**Calculated density, maximum atomic spin moment and mean nearest-neighbour distance of crystals of space group R3m**

Below are the calculated density, maximum atomic spin moment and mean nearest-neighbour distance of 12 crystals of space group R3m. All values were obtained with PBEsol in GPAW 26.7.0.

```
crystal     density (g/cm³)  max. spin moment of an atom (μB)  mean nearest-neighbour distance (Å)
HfVSiC                 8.37                              0.34                               2.2356
NaTiBrN                4.33                              0.65                               2.3565
ZnCoTe2                6.31                              1.25                               2.5017
CdCoS2                 5.02                              1.45                               2.2708
LiFe6Si3Ge             6.41                              1.55                               2.3856
CoAgBr2                5.65                              1.80                               2.4431
TiCrCo2Sb2             7.93                              2.29                               2.4779
CrCuS2                 4.73                              2.66                               2.2652
Fe3Co3Si2              7.72                              2.69                               2.4012
MnAgBr2                5.48                              3.81                               2.5162
MnHgTe2                6.61                              4.11                               2.7128
MnCdSeS                5.96                              4.16                               2.6368
```

The largest maximum atomic spin moment in the table belongs to MnCdSeS, at 4.16 μB. The smallest maximum atomic spin moment belongs to HfVSiC, at 0.34 μB. In most cases, a larger mean nearest-neighbour distance goes with a larger maximum atomic spin moment. The tendency does not hold for ZnCoTe2 and CrCuS2. The mean nearest-neighbour distance of ZnCoTe2 is larger, 2.5017 Å against 2.2652 Å, but its maximum atomic spin moment, 1.25 μB, is smaller than that of CrCuS2, 2.66 μB.